### The mean nearest-neighbour distance, formation energy and density of crystals that contain tungsten

The table below gives the mean nearest-neighbour distance, formation energy and density of 13 crystals that contain tungsten. All values come from PBEsol calculations carried out in Quantum ESPRESSO 7.5.

| crystal | structure | mean nearest-neighbour distance (Å) | formation energy (eV/atom) | density (g/cm³) |
|---|---|---|---|---|
| CsRbW4S12 | F-43m | 2.52 | −0.446 | 4.6 |
| WPO5 | Pnma | 1.63 | −2.197 | 4.9 |
| Na2TiWO6 | P4/mmm | 2.03 | −2.416 | 5.4 |
| Ag4WMoO8 | F-43m | 1.97 | −1.178 | 7.1 |
| Ti3VWC5 | R3m | 2.12 | −0.706 | 7.5 |
| TaNbW2Si6Ge2 | Pm | 2.63 | −0.413 | 9.3 |
| VWC2 | P-6m2 | 2.04 | −0.158 | 9.6 |
| MgWN2 | P6_3/mmc | 2.13 | −1.074 | 10.2 |
| NbWSi | P-62m | 2.55 | −0.493 | 11.1 |
| Ti2NbW3N6 | P3m1 | 2.15 | −0.998 | 11.5 |
| NbW3C2N2 | Pmm2 | 2.18 | −0.579 | 14.0 |
| Ta6WC7 | C2/m | 2.20 | −0.554 | 14.8 |
| NbReW | Cmmm | 2.70 | −0.064 | 16.2 |

Among these crystals, NbReW has the highest formation energy, −0.064 eV/atom, and Na2TiWO6 the lowest, −2.416 eV/atom. Crystals with a larger mean nearest-neighbour distance mostly have a higher formation energy as well. NbW3C2N2 and VWC2 depart from the trend. With a mean nearest-neighbour distance of 2.18 Å, NbW3C2N2 exceeds VWC2 (2.04 Å), yet the formation energy of NbW3C2N2, −0.579 eV/atom, is lower than that of VWC2, −0.158 eV/atom. The 3 crystals that contain oxygen have a mean formation energy of −1.930 eV/atom, the others one of −0.548 eV/atom.